**Calculated substitution energy and change in volume per atom of bismuth-doped crystals**

For 6 bismuth-doped crystals, the table gives the substitution energy and change in volume per atom as calculated with PBEsol in the unnamed code.

```
crystal   crystal structure                                                                defect  substitution energy (eV)  change in volume (%)
AuPdSn8                C222                                            Bi-doped, cell of 30 atoms                       0.2                   0.6
AlGa2As3               Imm2  Bi-doped, +0.75% biaxial strain in the (001) plane, cell of 30 atoms                       1.1                   1.4
Si7Sn3                  R3m                                            Bi-doped, cell of 40 atoms                       1.0                   0.8
GeSe2                 I-42d                                            Bi-doped, cell of 48 atoms                       1.2                   1.4
ZrCo2Si2             I4/mmm                                            Bi-doped, cell of 25 atoms                       4.5                   2.6
SrSc2O4                Cmcm                                            Bi-doped, cell of 42 atoms                       6.6                   2.6
```

In most cases, where the substitution energy is higher, the change in volume per atom is larger too. The defects carry no charge, and atoms removed or added are exchanged with the pure elements.